Computed band gaps across crystals of space group C2/m that contain oxygen

The following table gathers 8 crystals of space group C2/m that contain oxygen, together with their band gaps as calculated at the r2SCAN+rVV10 level in VASP. Before these calculations, all structures were relaxed with a different method, PBEsol. The mean atomic mass is included for comparison. It follows from the formula rather than from any calculation.

| crystal | band gap (eV) | mean atomic mass (u) |
|---|---|---|
| TiIr3O8 | 0.00 | 62.71 |
| FeCuO2 | 0.27 | 37.85 |
| ZrHf2TiO8 | 2.18 | 52.01 |
| SiGe2SnO8 | 2.54 | 35.00 |
| HfSn3O8 | 2.63 | 55.22 |
| MgGeO3 | 3.33 | 28.99 |
| KNaGa2O4 | 3.67 | 33.19 |
| NbAlO4 | 4.10 | 30.65 |

The band gap is largest for NbAlO4, at 4.10 eV, and smallest for TiIr3O8, at 0.00 eV. If you plot the mean atomic mass against the band gap, most points follow a falling trend, so a larger band gap usually means a lower mean atomic mass. You can see an exception in HfSn3O8 and FeCuO2: HfSn3O8 has the larger band gap of the two, 2.63 eV compared with 0.27 eV, and still its mean atomic mass (55.22 u) is higher than that of FeCuO2 (37.85 u). The calculations cannot tell us whether each of these crystals can be made, and a few of them exist only on paper.